We look at 11 films that contain copper in this table. The columns hold the work function and surface energy. Every value was calculated with GPAW using PBEsol.

| crystal | crystal structure | film | work function (eV) | surface energy (J/m²) |
|---|---|---|---|---|
| MgCuS2(100) | C2/m | 10.0 Å | 5.26 | 0.499 |
| CuIr(110) | P4/mmm | 3.8 Å | 5.34 | 2.564 |
| ZnNi2Cu(110) | Heusler | 6.0 Å | 4.96 | 2.022 |
| Al3Cu2(001) | Immm | 20.8 Å | 4.21 | 0.991 |
| CuH(10-10) | wurtzite | 4.9 Å | 4.22 | 0.575 |
| TaCu(11-20) | R-3m | 5.5 Å | 3.73 | 2.153 |
| CuBi2(101) | I4/mcm | 6.6 Å | 4.19 | 0.391 |
| YCuAs2(100) | P4/nmm | 3.9 Å | 4.38 | 1.158 |
| Al4CuPt(101) | P4/mmm | 6.7 Å | 4.27 | 1.302 |
| CuSe2(010) | Pnnm | 9.2 Å | 5.11 | 0.255 |
| CoCuPt(11-20) | P3m1 | 6.6 Å | 4.83 | 2.208 |

For CuIr(110) the surface energy is 2.564 J/m². No crystal in the table goes above that. For CuSe2(010) it is 0.255 J/m², and none goes below. Look at the surface energy and work function columns side by side. No clear trend appears in this set.